We calculate the density and formation energy of 8 crystals that contain silver with PBEsol in SIESTA and collect the values in the table below.

| crystal | structure | density (g/cm³) | formation energy (eV/atom) |
|---|---|---|---|
| AgW3 | R-3m | 17.257 | 0.46 |
| Cu2AgSn | P3m1 | 8.998 | 0.27 |
| Ag3Au3Bi2 | Pmm2 | 13.516 | 0.18 |
| Cu3Ag | Cmmm | 9.723 | 0.12 |
| AgAu3 | P-3m1 | 16.907 | -0.02 |
| Ag2I3 | R-3c | 6.392 | -0.38 |
| ScAgSO | P3m1 | 4.755 | -1.58 |
| AlAgO2 | R3m | 5.600 | -1.59 |

ScAgSO shows the lowest density, 4.755 g/cm³, and AgW3 the highest, 17.257 g/cm³. The table shows a tendency for the density to increase with the formation energy. Cu2AgSn breaks the pattern relative to AgAu3. Its formation energy is higher (0.27 eV/atom against -0.02 eV/atom), and still its density is lower (8.998 g/cm³ against 16.907 g/cm³).